## Minimum direct gaps of crystals that contain gallium

For 11 crystals that contain gallium, the table gives the minimum direct gaps as calculated in SIESTA at the PBEsol level. The crystal structures were relaxed with PBE before these calculations. Unlike the other columns, the mean atomic mass is fixed by the formula alone.

| crystal | structure | mean atomic mass (u) | minimum direct gap (eV) |
|---|---|---|---|
| GaAs | zinc blende | 72.32 | 0.199 |
| VGaC2 | P3m1 | 36.17 | 1.210 |
| GaN | zinc blende | 41.87 | 1.567 |
| LiGaInCuO4 | P3m1 | 39.88 | 0.652 |
| GaAlP2 | Pmn2_1 | 39.66 | 1.446 |
| GaFeO3 | R-3 | 34.71 | 0.913 |
| Al3Ga2As5 | R3m | 59.50 | 0.919 |
| CsGaS2 | C2/c | 66.69 | 2.978 |
| Ga3AlN4 | P3m1 | 36.52 | 2.166 |
| Al2GaN3 | Cm | 27.62 | 3.216 |
| GaP | zinc blende | 50.35 | 1.711 |

Of all entries, Al2GaN3 has the largest minimum direct gap (3.216 eV) and GaAs the smallest minimum direct gap (0.199 eV). Sorting the rows by mean atomic mass leaves the minimum direct gap without any recognisable pattern. The series GaN 1.567 eV, GaP 1.711 eV, GaAs 0.199 eV changes only one element down a group. The minimum direct gap rises at some steps and falls at others.